Calculations with revPBE, run in SIESTA 5.4.2, supply the net spin moments per atom of the 12 crystals that contain cobalt in the table. All calculations start from structures that PBE had already relaxed. The calculations play no part in the mean atomic mass, which the formula already gives.

| crystal | structure | net moment per atom (μB) | mean atomic mass (u) |
|---|---|---|---|
| Ga2CoO4 | spinel | 0.000 | 37.5 |
| Co3W | Cu3Au type | 0.000 | 90.2 |
| Co3PdSiGe | Pm | 0.336 | 64.0 |
| CoAg | R-3m | 0.876 | 83.4 |
| FeCoNi8PdPt | Pm | 0.889 | 73.8 |
| VCo3N | Pm-3m | 0.964 | 48.3 |
| MnCoNi6 | P4/mmm | 1.146 | 58.3 |
| Fe2CoNi2Pt3 | R3m | 1.202 | 109.2 |
| Co3Rh | Cmmm | 1.469 | 69.9 |
| FeCo9 | P-6m2 | 1.703 | 58.6 |
| MnFe3Co2 | P4/mmm | 2.102 | 56.7 |
| Fe3Co2Ni | P4/mmm | 2.120 | 57.3 |

Knowing the net spin moment per atom of a crystal here tells little about its mean atomic mass. Averaged over the 5 crystals that contain iron, the net spin moment per atom comes to 1.603 μB, compared with 0.684 μB for the rest.